### Films with (10-10) faces: calculated ionisation energy, band gap and electron affinity

The ionisation energy, band gap and electron affinity of 12 films with (10-10) faces are tabulated below. I obtained them from calculations with HSE06@PBE, carried out in GPAW 26.7.0. The geometries come from an earlier relaxation with PBE.

| crystal | crystal structure | film | ionisation energy (eV) | band gap (eV) | electron affinity (eV) |
|---|---|---|---|---|---|
| LuF3(10-10) | P-3m1 | 13.4 Å | 11.171 | 9.50 | 1.672 |
| Rb2SnF6(10-10) | P-3m1 | 21.4 Å | 9.285 | 7.54 | 1.749 |
| BN(10-10) | wurtzite | 6.6 Å | 6.566 | 5.48 | 1.085 |
| Li3Al2GaO6(10-10) | P31m | 4.6 Å | 7.346 | 3.90 | 3.448 |
| BeTe(10-10) | wurtzite | 13.8 Å | 5.576 | 2.75 | 2.826 |
| GaN(10-10) | wurtzite | 11.2 Å | 6.537 | 2.64 | 3.894 |
| ZnO(10-10) | – | 11 Å, Zn at the surface | 7.351 | 2.51 | 4.845 |
| GaAs(10-10) | wurtzite | 3.5 Å | 5.694 | 2.27 | 3.423 |
| GaInS3(10-10) | R32 | 7.4 Å | 7.009 | 2.23 | 4.781 |
| NaS(10-10) | P-62m | 11.1 Å | 4.452 | 1.44 | 3.012 |
| InAs(10-10) | – | 8 Å, As at the surface | 5.256 | 1.28 | 3.977 |
| AlAuO2(10-10) | P6_3/mmc | 10.2 Å | 5.393 | 1.20 | 4.192 |

Sorting the table by band gap puts most crystals in a similar order by ionisation energy, so a larger band gap usually means a higher ionisation energy. An example against the trend: BeTe(10-10) has a larger band gap than GaInS3(10-10), 2.75 eV compared with 2.23 eV, and still a lower ionisation energy, 5.576 eV compared with 7.009 eV.